# Calculated transverse speed of sound, Poisson's ratio and maximum zone-centre phonon frequency without LO shift: crystals that contain selenium

This table covers 9 crystals that contain selenium. For each crystal it gives transverse speed of sound, Poisson's ratio and maximum zone-centre phonon frequency without LO shift, as calculated with r2SCAN in GPAW 26.7.0.

```json
[
  {"crystal": "NaCuSe", "structure": "P4/nmm", "transverse speed of sound (km/s)": 2.19, "Poisson's ratio": 0.2856, "max. phonon at Γ, no LO shift (cm⁻¹)": 186.69},
  {"crystal": "LaSe", "structure": "rock salt", "transverse speed of sound (km/s)": 2.31, "Poisson's ratio": 0.2995, "max. phonon at Γ, no LO shift (cm⁻¹)": 179.85},
  {"crystal": "ZnCdSe2", "structure": "P3m1", "transverse speed of sound (km/s)": 1.93, "Poisson's ratio": 0.3390, "max. phonon at Γ, no LO shift (cm⁻¹)": 208.92},
  {"crystal": "ZnHgSe2", "structure": "P3m1", "transverse speed of sound (km/s)": 1.68, "Poisson's ratio": 0.3437, "max. phonon at Γ, no LO shift (cm⁻¹)": 208.34},
  {"crystal": "Zn2Hg2SeS3", "structure": "P3m1", "transverse speed of sound (km/s)": 1.85, "Poisson's ratio": 0.3440, "max. phonon at Γ, no LO shift (cm⁻¹)": 328.10},
  {"crystal": "NaMg2AlSe4", "structure": "I-42m", "transverse speed of sound (km/s)": 2.07, "Poisson's ratio": 0.3527, "max. phonon at Γ, no LO shift (cm⁻¹)": 360.61},
  {"crystal": "Cd3TeSeS", "structure": "P3m1", "transverse speed of sound (km/s)": 1.69, "Poisson's ratio": 0.3600, "max. phonon at Γ, no LO shift (cm⁻¹)": 266.45},
  {"crystal": "Na3PSe4", "structure": "I-43m", "transverse speed of sound (km/s)": 1.34, "Poisson's ratio": 0.3746, "max. phonon at Γ, no LO shift (cm⁻¹)": 412.30},
  {"crystal": "Hg3Se2S", "structure": "I-4m2", "transverse speed of sound (km/s)": 1.32, "Poisson's ratio": 0.3817, "max. phonon at Γ, no LO shift (cm⁻¹)": 228.56}
]
```

The table shows a tendency. As the Poisson's ratio grows, the maximum zone-centre phonon frequency without LO shift mostly grows as well. One exception is Hg3Se2S. Its Poisson's ratio of 0.3817 exceeds the 0.3527 of NaMg2AlSe4. Its maximum zone-centre phonon frequency without LO shift, 228.56 cm⁻¹, is nevertheless lower than the 360.61 cm⁻¹ of NaMg2AlSe4. The crystals ZnHgSe2 and Zn2Hg2SeS3 have nearly the same Poisson's ratio, 0.3437 and 0.3440. Their maximum zone-centre phonon frequency without LO shift differs clearly, with 208.34 cm⁻¹ for ZnHgSe2 and 328.10 cm⁻¹ for Zn2Hg2SeS3.